### Calculated Poisson's ratio and shear modulus: crystals that contain sulfur

The following 10 crystals that contain sulfur are listed with their Poisson's ratio and shear modulus, as calculated in UPET with PET-OMat-S.

```
crystal	structure	Poisson's ratio	shear modulus (GPa)
ZnCdHg4S6	Cm	0.3384	18.83
Zn3SiGe2C3S3	P31c	0.2329	71.48
SrCu2S2	I4/mmm	0.3373	27.21
Pb5SeS4	C2/m	0.2788	25.49
Mg2Cd3TeS4	I-4m2	0.3512	16.19
Nb2InAsS4	P-3m1	0.3452	24.24
NaSbSeS	R3m	0.2667	20.96
MgCd5SeS5	P31m	0.3502	17.26
GeS	rock salt	0.2542	37.45
MgZnCd2Te3S	P1	0.3225	16.15
```

Poisson's ratio: maximum 0.3512 (Mg2Cd3TeS4), minimum 0.2329 (Zn3SiGe2C3S3). In most cases, the higher the shear modulus, the lower the Poisson's ratio. One exception: SrCu2S2, with shear modulus 27.21 GPa, has a Poisson's ratio of 0.3373, while NaSbSeS, with shear modulus 20.96 GPa, has 0.2667. So SrCu2S2 has the higher shear modulus but its Poisson's ratio is higher. Of the crystals listed, 4 contain cadmium. Their mean Poisson's ratio is 0.3406, against 0.2858 for the others.